# Table of density and mean nearest-neighbour distance for crystals of three elements

For 18 crystals of three elements, the density and mean nearest-neighbour distance were calculated with PBE+D3(BJ) using VASP 6.6.1, and the results are collected in the table below. Unlike the other columns, the mean atomic mass requires no calculation, as it is fixed by the formula.

```
crystal    structure  mean atomic mass (u)  density (g/cm³)  mean nearest-neighbour distance (Å)
Mg3CdO4         P4mm                    31             4.22                                2.035
BiSb3I12          R3                   131             5.33                                3.029
Pd3TeSe5        P3m1                    94             7.77                                2.556
Zn2Sn3S5      I4/mmm                    65             5.04                                2.514
Sb2TeS2       I4/mmm                    87             5.88                                2.833
PtTeS            R3m                   118             9.57                                2.579
Ta3MoS8           Cm                    75             6.77                                2.437
GaCuO2          Cmmm                    41             5.41                                1.925
MoSeS          P-3m1                    69             6.20                                2.444
Mo4Se5S3          Pm                    73             6.41                                2.452
AlPN2           Amm2                    21             3.04                                1.747
MgI2O6            P3                    42             4.88                                1.868
ScAgBr4         R-3m                    79             5.12                                2.740
PbSb4Te7       P-3m1                   132             6.90                                3.063
In2Te2S          R3m                   103             6.28                                2.808
CdI2O6    P2_12_12_1                    51             5.41                                1.905
W3MoTe8           Pm                   139             9.36                                2.743
NbSbCl          P3m1                    83             6.42                                2.660
```

Crystals with a larger mean nearest-neighbour distance generally have a higher mean atomic mass as well, although the trend is not without exceptions. Compare Zn2Sn3S5 with Ta3MoS8: the former has the larger mean nearest-neighbour distance, at 2.514 Å against 2.437 Å, but its mean atomic mass of 65 u is lower than the 75 u of Ta3MoS8.

The comparison of Sb2TeS2 with PtTeS also runs counter to the trend. With 2.833 Å, Sb2TeS2 has the larger mean nearest-neighbour distance (the value for PtTeS is 2.579 Å), but its mean atomic mass of 87 u is lower than the 118 u obtained for PtTeS. The mean nearest-neighbour distance ranges from 1.747 Å for AlPN2 to 3.063 Å for PbSb4Te7.